Sheets that contain chlorine: minimum direct gap and ionisation energy

This table lists the minimum direct gap and ionisation energy of 8 sheets that contain chlorine. The values were calculated with r2SCAN in VASP. These calculations start from structures that had already been relaxed with PBE+D3(BJ).

| crystal | form | minimum direct gap (eV) | ionisation energy (eV) |
|---|---|---|---|
| AlClO | 3 layers | 6.9 | 8.243 |
| MgCdCl4 | 2 layers | 4.8 | 8.278 |
| CdCl2 | 4 layers | 4.3 | 8.328 |
| MgCl2 | single layer | 7.0 | 8.635 |
| ZrNCl | single layer | 2.5 | 6.941 |
| NaBiCl4 | 2 layers | 3.3 | 7.849 |
| ZrTiN2Cl2 | 2 layers | 1.9 | 6.907 |
| LiGaCl4 | 3 layers | 3.9 | 8.151 |

Crystals with a larger minimum direct gap tend to have a higher ionisation energy as well. This is a general trend and not a strict rule. Comparing AlClO and CdCl2 shows an exception. The minimum direct gap is larger for AlClO (6.9 eV) than for CdCl2 (4.3 eV). The ionisation energy, however, is lower for AlClO (8.243 eV) than for CdCl2 (8.328 eV).